In this exercise we work with 10 crystals of space group C2/m that contain tungsten, whose mean nearest-neighbour distance, density and density of states near the Fermi level were computed at the PBE level in GPAW.

| crystal | mean nearest-neighbour distance (Å) | density (g/cm³) | DOS within 0.2 eV of the Fermi level (states/eV per atom) |
|---|---|---|---|
| FeWB8 | 1.8122 | 6.8 | 0.110 |
| TaWSi4 | 2.6519 | 9.3 | 0.240 |
| NbWSi4 | 2.6532 | 7.6 | 0.264 |
| TiGa6W | 2.6811 | 8.6 | 0.280 |
| VWSi4 | 2.5817 | 7.2 | 0.336 |
| HfGa6W | 2.7094 | 9.9 | 0.361 |
| NbW7 | 2.7594 | 17.6 | 0.411 |
| CrW7 | 2.7167 | 17.8 | 0.524 |
| W3Mo2 | 2.7463 | 15.4 | 0.535 |
| WMo6 | 2.7356 | 11.4 | 0.618 |

At the top of the range stands CrW7, with a density of 17.8 g/cm³. At the bottom stands FeWB8, with 6.8 g/cm³. If the rows are compared pairwise, the one with the higher density usually also has the larger mean nearest-neighbour distance. Compare CrW7 with W3Mo2. With 17.8 g/cm³ against 15.4 g/cm³, CrW7 has the higher density, and still its mean nearest-neighbour distance is smaller: 2.7167 Å against 2.7463 Å. Among the crystals, 3 contain silicon. Their mean density is 8.0 g/cm³, while that of the others is 12.5 g/cm³. Along VWSi4 7.2 g/cm³, NbWSi4 7.6 g/cm³, TaWSi4 9.3 g/cm³, where one element moves down its group, the density goes up with each step.